# Table of work function and density of states near the Fermi level: films that contain tantalum

Below are work function and density of states near the Fermi level of 11 films that contain tantalum, all computed with r2SCAN+rVV10 in VASP. The geometries come from an earlier relaxation with PBEsol.

```
crystal	crystal structure	film	work function (eV)	DOS within 0.2 eV of the Fermi level (states/eV per atom)
TaGe2(0001)	P6_222	11.2 Å	4.44	0.657
Hf3TaAl4(110)	–	12 Å, Ta at the surface	3.92	0.591
TaNbMoP3(10-10)	–	10 Å, Mo at the surface	4.53	0.548
TiTaRu2(110)	–	9 Å, Ta at the surface	4.85	0.522
Ta3Ga2Si3Ge(001)	–	13 Å, Ga at the surface	4.14	0.419
Ta2NbP3(10-10)	–	10 Å, Ta at the surface	4.22	0.390
Ta2VC3(010)	C2/c	13.9 Å	4.21	0.378
TaN(10-10)	NiAs type	10.0 Å	4.44	0.342
TaWMo2Si8(010)	Cmm2	11.8 Å	4.55	0.336
TaC(110)	rock salt	15.7 Å	4.14	0.315
TaVO4(100)	I-4m2	5.8 Å	3.96	0.227
```

Density of states near the Fermi level ranges from 0.227 states/eV per atom for TaVO4(100) to 0.657 states/eV per atom for TaGe2(0001). No clear link between density of states near the Fermi level and work function appears here.